# Crystals of four elements compared by minimum direct gaps

For 12 crystals of four elements, the minimum direct gaps were computed at the PBE level with GPAW 26.7.0. The table gives the results. The crystal structures had been relaxed with PBEsol before these calculations. The mean atomic mass listed here is derived from the formula rather than calculated. These results say nothing about whether every crystal here can be made. Some of them exist only on paper.

```
crystal,mean atomic mass (u),minimum direct gap (eV)
BaAl2B2O7 (R32),27,4.843
La2YAl3O9 (Cmmm),39,3.521
NaLaZr2O6 (P4/mmm),44,3.354
Zr2HfTiO8 (Immm),45,2.694
CaMgTi2O6 (I-42m),26,2.453
BaTiAl2O6 (P2_1/m),34,2.066
K2TaNbO6 (R3m),45,2.042
YAl2InN4 (P2/m),39,1.551
RbSr2AsI2 (P-6m2),98,0.797
ZnCu2SiTe4 (I-4),91,0.548
Y2HSe2I (Pmm2),77,0.381
AlInSbP (R3m),74,0.191
```

The minimum direct gap is largest for BaAl2B2O7 at 4.843 eV and smallest for AlInSbP at 0.191 eV. The table shows a tendency for the mean atomic mass to drop as the minimum direct gap rises. Compare La2YAl3O9 and CaMgTi2O6: the minimum direct gap is 3.521 eV for La2YAl3O9 and 2.453 eV for CaMgTi2O6, while the mean atomic mass is 39 u and 26 u. Against the tendency, the mean atomic mass of La2YAl3O9 is higher. NaLaZr2O6 and BaTiAl2O6 do not follow the tendency either. NaLaZr2O6 reaches the larger minimum direct gap of the two (3.354 eV against 2.066 eV), yet its mean atomic mass (44 u) is higher than that of BaTiAl2O6 (34 u). The mean minimum direct gap is 2.996 eV for the 7 crystals that contain oxygen and 0.694 eV for the remaining ones.